### Density and volume per atom for crystals of three elements

Listed: density and volume per atom of 13 crystals of three elements. All values were calculated with PBE+D3(BJ) in GPAW.

```
crystal,structure,density (g/cm³),volume per atom (Å³)
InTlTe3,R3m,7.72,30.199
Al2AsP,Pmn2_1,3.08,21.513
Ta3Nb3Br16,Cm,6.29,25.183
AlInP2,Pmn2_1,3.73,22.662
In4SeS3,P-6m2,4.90,26.872
Al2GaN3,P3m1,4.17,10.991
HfTeS,P6_3mc,7.44,25.159
Bi8Se3S,P3m1,9.03,29.734
CdCO3,R-3c,4.90,11.688
SnSeS,Pmn2_1,5.29,24.029
HgCdTe2,Pmn2_1,6.80,34.664
Sn2SeS3,Cm,4.92,23.219
Hg2SeS,R3m,7.65,27.780
```

As a rule, the volume per atom rises with the density in this table. An exception is SnSeS: its density is higher than that of In4SeS3 (5.29 g/cm³ against 4.90 g/cm³), yet its volume per atom is smaller (24.029 Å³ against 26.872 Å³). A further exception is found for Al2GaN3 and Al2AsP: Al2GaN3 has the higher density (4.17 g/cm³ against 3.08 g/cm³), yet its volume per atom is smaller than that of Al2AsP (10.991 Å³ against 21.513 Å³). The density follows from the mean atomic mass (in u) divided by the volume per atom (in Å³), multiplied by 1.6605 to obtain g/cm³. HgCdTe2 has the largest volume per atom (34.664 Å³) and Al2GaN3 the smallest volume per atom (10.991 Å³). The 3 crystals that contain tellurium have a mean volume per atom of 30.007 Å³, the others one of 22.367 Å³.